Calculated density and mean nearest-neighbour distance of crystals that contain hafnium

Below are 7 crystals that contain hafnium with their density and mean nearest-neighbour distance, calculated with PET-OMat-S using UPET. The mean atomic mass is set by the formula alone, not by the calculations.

| crystal | density (g/cm³) | mean nearest-neighbour distance (Å) | mean atomic mass (u) |
|---|---|---|---|
| HfTi3O8 (P2/m) | 5.57 | 1.990 | 37.5 |
| Zr2HfSnO8 (Amm2) | 7.23 | 2.056 | 50.6 |
| HfSn3O8 (C2/m) | 7.25 | 2.090 | 55.2 |
| SrCaHf2O6 (P4/mmm) | 6.90 | 2.229 | 58.1 |
| HfNi2MoSi8 (P2/m) | 5.65 | 2.381 | 51.4 |
| HfTi2VSi4 (Pmm2) | 5.95 | 2.580 | 54.7 |
| Hf4TlSn2 (Cmmm) | 12.26 | 2.887 | 165.1 |

Ordering the crystals by rising mean nearest-neighbour distance puts them roughly in order of rising mean atomic mass too. Compare HfNi2MoSi8 and HfSn3O8. The mean nearest-neighbour distance is 2.381 Å for HfNi2MoSi8 and 2.090 Å for HfSn3O8, so HfNi2MoSi8 has the larger mean nearest-neighbour distance. Still, its mean atomic mass of 51.4 u is lower than the 55.2 u of HfSn3O8. By mean nearest-neighbour distance, Hf4TlSn2 comes out on top with 2.887 Å and HfTi3O8 at the bottom with 1.990 Å.